# Table of maximum atomic spin moment, gap between filled and empty levels and substitution energy for point defects in crystals that contain bromine

We use GPAW to calculate, with PBE+D3(BJ), the maximum atomic spin moment, gap between filled and empty levels and substitution energy of 8 point defects in crystals that contain bromine. The table collects the results.

```
crystal	crystal structure	defect	max. spin moment of an atom (μB)	gap between filled and empty levels (eV)	substitution energy (eV)
BiSBr	Pnma	Cd-doped, cell of 24 atoms	0.26	0.03	1.394
MgCdI2Br2	Pmm2	Se-doped, cell of 24 atoms	0.35	0.00	1.867
CdHgI2Br2	P-4m2	S-doped, cell of 24 atoms	0.38	0.00	1.945
BiSbBr6	R3	Si-doped, cell of 32 atoms	0.25	0.30	1.474
SiPBr	Ima2	S-doped, cell of 30 atoms	0.20	0.13	0.362
BeBr2	Ibam	Ag-doped, cell of 30 atoms	0.26	0.26	3.104
CdHgBr4	P-4m2	Te-doped, +0.75% biaxial strain in the (001) plane, cell of 24 atoms	0.36	0.27	1.718
MgBr2	CdI2 type	S-doped, −0.5% biaxial strain in the (0001) plane, cell of 27 atoms	0.39	0.62	2.498
```

Splitting the table, we find a mean gap between filled and empty levels of 0.09 eV among the 3 crystals that contain cadmium and 0.27 eV among the remaining ones. Across the table, the gap between filled and empty levels and the substitution energy vary without a clear pattern between them.

The defects are neutral, and their energies refer to atoms exchanged with the pure elements.